I calculated the surface energy and work function of 15 films that contain iridium with PBEsol in CP2K, and the table below lists the results.

```
crystal,crystal structure,film,surface energy (J/m²),work function (eV)
Mn2IrGe(110),F-43m,4.1 Å,1.71,4.02
LaIr2Si2(100),P4/nmm,4.2 Å,1.81,4.14
GaNiIrBi(100),Pmn2_1,7.8 Å,1.03,4.27
PtIrGe2(100),Pmn2_1,7.4 Å,1.78,4.75
IrGeP(100),Pmn2_1,10.1 Å,1.86,4.81
IrWO4(010),Cmmm,10.0 Å,1.10,4.82
IrRuSi4(11-20),R-3m,3.8 Å,1.57,4.90
Ir2RuSi6(100),I4/mmm,5.9 Å,1.52,4.96
IrSi(001),P2_13,9.5 Å,1.74,4.98
NiIrSiGe(010),Pmc2_1,17.8 Å,2.79,4.99
NiIrSi2(100),Pmn2_1,6.9 Å,2.38,4.99
TiIrSi2(001),P2_1/m,12.0 Å,2.13,5.02
Al2CoIr(110),P4/mmm,8.3 Å,2.39,5.12
PtIr3(0001),P6_3/mmc,9.0 Å,2.29,5.79
IrO2(100),rutile,4.5 Å,2.21,6.11
```

The largest work function here belongs to IrO2(100), at 6.11 eV. At the other end is Mn2IrGe(110), with 4.02 eV. There is a tendency for the work function to be larger in crystals whose surface energy is higher, but it does not hold for every pair. LaIr2Si2(100) does not fit this: its surface energy is higher than that of Ir2RuSi6(100) (1.81 J/m² against 1.52 J/m²), yet its work function is smaller (4.14 eV against 4.96 eV).